## Computed band gap and mean nearest-neighbour distance for films that contain nitrogen

This table lists 14 films that contain nitrogen. For each one it gives the band gap and mean nearest-neighbour distance. All values were calculated with r2SCAN+D3(BJ) in the unnamed plane-wave code.

| crystal | crystal structure | film | band gap (eV) | mean nearest-neighbour distance (Å) |
|---|---|---|---|---|
| ZnCN2(110) | I-42d | 15.5 Å | 3.4 | 1.40 |
| Si6Sb2N4O3(010) | – | 8 Å, Sb at the surface | 1.7 | 1.75 |
| Ca2PN3(001) | Cmce | 5.6 Å | 2.6 | 1.85 |
| AlN(11-20) | P6_3/mmc | 6.6 Å | 2.6 | 1.87 |
| Al2GaInN4(100) | I-4 | 11.3 Å | 0.6 | 1.88 |
| ScAl2InN4(11-20) | P3m1 | 5.0 Å | 1.5 | 1.91 |
| Al2InAsN2(11-20) | P3m1 | 5.2 Å | 0.4 | 1.98 |
| YGaIn2N4(010) | Cm | 7.1 Å | 1.2 | 2.01 |
| MgZn2N2(10-11) | P-3m1 | 7.7 Å | 0.8 | 2.06 |
| Sc4AlGaN6(010) | C2/m | 13.8 Å | 0.9 | 2.10 |
| WMoN2(10-10) | P-3m1 | 9.8 Å | 0.0 | 2.11 |
| Lu3InN4(010) | C2/m | 6.7 Å | 0.9 | 2.17 |
| ScInN2(11-20) | R-3m | 4.9 Å | 0.0 | 2.18 |
| La4S3N2(100) | Pnnm | 13.6 Å | 0.7 | 2.50 |

The mean nearest-neighbour distance and the band gap mostly pull in opposite directions. The crystals with the larger mean nearest-neighbour distance tend to have the smaller band gap. But look at Lu3InN4(010) and Al2InAsN2(11-20). Lu3InN4(010) has the larger mean nearest-neighbour distance, 2.17 Å against 1.98 Å. Yet its band gap is larger: 0.9 eV against 0.4 eV. Here's another one. Sc4AlGaN6(010) has the larger mean nearest-neighbour distance, 2.10 Å against 1.88 Å for Al2GaInN4(100). But its band gap is larger: 0.9 eV against 0.6 eV. Which crystal has the largest mean nearest-neighbour distance? That's La4S3N2(100), at 2.50 Å. The smallest belongs to ZnCN2(110), at 1.40 Å. Ca2PN3(001) and Al2GaInN4(100) have nearly equal mean nearest-neighbour distances, 1.85 Å and 1.88 Å. Their band gaps differ clearly, 2.6 eV and 0.6 eV.